For 8 crystals of space group Cm, the band gap and effective electron mass were calculated with PBEsol, using VASP, and are collected in the table that follows. The band gaps obtained with PBEsol usually fall below the measured values.

| crystal | band gap (eV) | electron mass (mₑ) |
|---|---|---|
| W3GeSn2O15 | 2.09 | 1.54 |
| WGeO5 | 2.12 | 1.39 |
| Mg2GePbO4 | 1.56 | 1.36 |
| Ti4SN4O | 1.80 | 1.02 |
| LaLuTaAsO8 | 2.55 | 0.99 |
| GaSb2N3 | 0.73 | 0.84 |
| MgAl4GeN6 | 3.17 | 0.29 |
| Mg2ZnCdO4 | 0.68 | 0.21 |

No clear tendency links the band gap with the effective electron mass in this set of crystals. The 3 crystals that contain magnesium have a mean effective electron mass of 0.62 mₑ, the others one of 1.16 mₑ. Of the crystals in the table, W3GeSn2O15 has the largest effective electron mass, at 1.54 mₑ, and Mg2ZnCdO4 the smallest, at 0.21 mₑ.